For 15 crystals that contain chromium, the elastic constant C44 and transverse speed of sound were calculated with PET-OMat-S in UPET and are given in the table. Values of the mean atomic mass derive from the formula rather than from the calculations.

| crystal | structure | mean atomic mass (u) | C44 (GPa) | transverse speed of sound (km/s) |
|---|---|---|---|---|
| Cr2Cu2C | P4/mmm | 48.62 | 83.6 | 3.5 |
| Ti3CrMoN5 | I4mm | 36.16 | 52.3 | 4.1 |
| HfTa2CrN4 | P3m1 | 81.05 | 39.2 | 2.2 |
| HfCrSiC | R3m | 67.65 | 35.3 | 2.4 |
| Cr2NiSe4 | spinel | 68.37 | 14.5 | 1.8 |
| CrFeCN | P3m1 | 33.46 | 22.9 | 2.2 |
| Cr2CoPd | P4/mmm | 67.34 | 150.3 | 3.5 |
| HfCrN2 | P-6m2 | 64.62 | 152.7 | 3.8 |
| Cr3Ga2Mo3 | R32 | 72.91 | 105.8 | 3.3 |
| CrSi2 | P6_422 | 36.06 | 134.7 | 5.2 |
| CrFe3 | R-3m | 54.88 | 70.2 | 2.8 |
| VCrP2 | P-3m1 | 41.22 | 221.0 | 4.9 |
| CrPt4 | I4/m | 166.46 | 107.9 | 2.1 |
| BaCrSb2 | I4/mmm | 108.21 | 22.5 | 1.8 |
| ScCr2 | P6_3/mmc | 49.65 | 17.7 | 2.3 |

Among the crystals listed, the elastic constant C44 is highest for VCrP2 at 221.0 GPa and lowest for Cr2NiSe4 at 14.5 GPa. A tendency is seen for the elastic constant C44 to be higher in crystals whose transverse speed of sound is higher. This does not hold for Ti3CrMoN5 and CrPt4. The transverse speed of sound of Ti3CrMoN5 is higher, 4.1 km/s against 2.1 km/s, while its elastic constant C44 is lower, 52.3 GPa against 107.9 GPa.